For this report, the formation energies of 11 crystals of space group Fmm2 were calculated with PBEsol using GPAW 26.7.0, and the results are collected in the following table. It should be said that the mean atomic mass does not come from the calculations but simply from the formula of each crystal.

```
crystal      mean atomic mass (u)  formation energy (eV/atom)
Ag2AuSn3                    128.1                       −0.02
Fe2Co3Ni2Pt                  75.1                       −0.02
Al3InAu2                     98.3                       −0.20
CoNi3B2                      42.8                       −0.32
Ta3Si4Ge2                    88.9                       −0.41
Al3CdPd2                     67.7                       −0.46
Pd12Sn3Sb                   109.7                       −0.49
TaNbWSi6                     69.6                       −0.51
Tl2OsBr3Cl3                 105.0                       −0.68
TaNb7P8                      67.4                       −1.09
Cs2SnI3Br3                  111.7                       −1.28
```

In this table, the formation energy and the mean atomic mass do not seem to be related in any clear way.